**Results for films with (0001) faces: density of states near the Fermi level and maximum atomic spin moment**

For 9 films with (0001) faces, the density of states near the Fermi level and maximum atomic spin moment were calculated with WC using FLEUR, and the table gives the results. The crystal structures were relaxed beforehand with PBE.

| crystal | crystal structure | film | DOS within 0.2 eV of the Fermi level (states/eV per atom) | max. spin moment of an atom (μB) |
|---|---|---|---|---|
| Sm(0001) | R-3m | 6.1 Å | 8.13 | 5.929 |
| Fe3Ni2(0001) | – | 8 Å, Fe at the surface | 1.35 | 3.033 |
| Co(0001) | hcp | 6.0 Å | 1.21 | 1.747 |
| Fe2Ni2Ru(0001) | – | 8 Å, Ru at the surface | 1.19 | 2.717 |
| Al3Fe2(0001) | – | 12 Å, Fe at the surface | 1.13 | 2.605 |
| Fe2Ni2W(0001) | – | 8 Å, W at the surface | 1.11 | 2.396 |
| CoCu2(0001) | P-3m1 | 12.7 Å | 0.90 | 1.625 |
| TiAg2(0001) | – | 14 Å, Ti at the surface | 0.89 | 0.611 |
| Cr2CN(0001) | P-3m1 | 8.1 Å | 0.69 | 0.000 |

The density of states near the Fermi level and the maximum atomic spin moment mostly rise together across the table. The tendency fails for Co(0001) and Al3Fe2(0001). Although Co(0001) has the higher density of states near the Fermi level, 1.21 states/eV per atom against 1.13 states/eV per atom, its maximum atomic spin moment of 1.747 μB is smaller than the 2.605 μB of Al3Fe2(0001). At 5.929 μB, the maximum atomic spin moment of Sm(0001) is the largest in the set, and at 0.000 μB, that of Cr2CN(0001) is the smallest.